# Work function and density of states near the Fermi level of films with (001) faces

Here you find calculated work function and density of states near the Fermi level for 11 films with (001) faces. The method is rev-vdW-DF2, and the program is VASP. The crystal structures were relaxed beforehand with another method, r2SCAN.

```
crystal       crystal structure    film  work function (eV)  DOS within 0.2 eV of the Fermi level (states/eV per atom)
TaC(001)              rock salt  11.1 Å                 3.9                                                       0.34
Sr2VO4(001)              I4/mmm  12.6 Å                 2.1                                                       0.37
Rh2WO6(001)            P4_2/mnm  18.0 Å                 4.7                                                       0.44
NiGe(001)                  Pnma  11.5 Å                 4.7                                                       0.46
Ni2SiGe(001)             P2_1/m   5.7 Å                 4.6                                                       0.48
CuPSe(001)                 Pnma  10.7 Å                 5.2                                                       0.50
W3Mo2(001)                 C2/m  14.9 Å                 4.1                                                       0.68
TiGe2(001)                 Fddd  10.9 Å                 4.3                                                       0.76
ZrAg(001)                P4/nmm  19.6 Å                 4.2                                                       0.92
Sr2AlO4(001)             I4/mmm  18.7 Å                 4.4                                                       1.08
CsO2(001)                I4/mmm  14.3 Å                 4.3                                                       2.36
```

The density of states near the Fermi level is highest for CsO2(001) (2.36 states/eV per atom) and lowest for TaC(001) (0.34 states/eV per atom). Plot density of states near the Fermi level against work function for these crystals. The points show no clear pattern.